This table covers 9 films with (111) faces and gives surface energy and mean nearest-neighbour distance for each. The values come from EAM calculations run in LAMMPS 22 Jul 2025.

| crystal | crystal structure | film | surface energy (J/m²) | mean nearest-neighbour distance (Å) |
|---|---|---|---|---|
| Ni(111) | fcc | 4.0 Å | 1.436 | 2.4717 |
| Cu(111) | fcc | 8.2 Å | 1.239 | 2.5288 |
| Ag3Au(111) | Cu3Au type | 7.0 Å | 0.936 | 2.8269 |
| Al(111) | fcc | 13.8 Å | 0.871 | 2.8600 |
| CoPd3(111) | Cu3Au type | 6.7 Å | 1.588 | 2.6481 |
| TaCo3(111) | Cu3Au type | 8.4 Å | 2.055 | 2.5387 |
| Au(111) | fcc | 9.3 Å | 1.196 | 2.7791 |
| W(111) | bcc | 16.4 Å | 3.330 | 2.7029 |
| Ag3Pd(111) | Cu3Au type | 11.8 Å | 1.033 | 2.7988 |

W(111) has the highest surface energy in the table, 3.330 J/m². Al(111) has the lowest surface energy, 0.871 J/m². Sort the rows by mean nearest-neighbour distance, and the surface energy mostly falls. One exception is W(111). Its mean nearest-neighbour distance is larger than that of Ni(111), 2.7029 Å against 2.4717 Å. Yet its surface energy is higher, 3.330 J/m² against 1.436 J/m².